So we have 10 point defects in crystals that contain indium. For each, the table shows the distance to the site's neighbours and change in volume per atom, calculated with PBEsol. The code was the unnamed code.

| crystal | crystal structure | defect | mean distance to neighbours (Å) | change in volume (%) |
|---|---|---|---|---|
| Ga3In3As5P | R3 | Pb-doped, cell of 48 atoms | 2.7006 | 0.88 |
| In3CuP2Te2 | P-4m2 | Ge-doped, cell of 32 atoms | 2.5742 | 0.53 |
| InPt7 | Fm-3m | Hg-doped, cell of 32 atoms | 2.8097 | 0.02 |
| Ga2In5As5P2 | R3m | Cd-doped, cell of 56 atoms | 2.5482 | -0.29 |
| In2Pt | antifluorite | 2.5% Ga | 2.6374 | -0.42 |
| ScInN2 | R-3m | Ti-doped, +1.6% biaxial strain in the (0001) plane, cell of 28 atoms | 2.2026 | -0.86 |
| Al2In2BiP3 | Pm | Ge-doped, cell of 32 atoms | 2.5011 | -1.94 |
| InAs | zinc blende | Fe-doped, cell of 32 atoms | 2.3761 | -2.05 |
| AlIn2Sb2As | P3m1 | 25% Si | 2.6180 | -2.93 |
| Ga3InSbAs3 | Cm | 8.33% C | 2.0928 | -3.89 |

For the change in volume per atom, the two ends are Pb-doped Ga3In3As5P at 0.88 % and Ga3InSbAs3 with 8.33% C at -3.89 %. Now compare the distance to the site's neighbours with the change in volume per atom. A larger distance to the site's neighbours mostly comes with a larger change in volume per atom.

But look at AlIn2Sb2As with 25% Si and Ti-doped ScInN2. AlIn2Sb2As with 25% Si has the larger distance to the site's neighbours, 2.6180 Å against 2.2026 Å. Yet its change in volume per atom is smaller: -2.93 % against -0.86 %. Put In2Pt with 2.5% Ga and Ge-doped In3CuP2Te2 side by side as well. Distance to the site's neighbours: 2.6374 Å for In2Pt with 2.5% Ga, 2.5742 Å for Ge-doped In3CuP2Te2. So In2Pt with 2.5% Ga is the one with the larger distance to the site's neighbours. Change in volume per atom: -0.42 % for In2Pt with 2.5% Ga, 0.53 % for Ge-doped In3CuP2Te2. Here the change in volume per atom of In2Pt with 2.5% Ga is the smaller one. Compare In2Pt with 2.5% Ga and AlIn2Sb2As with 25% Si. The distance to the site's neighbours is almost the same, 2.6374 Å and 2.6180 Å. The change in volume per atom isn't: -0.42 % against -2.93 %.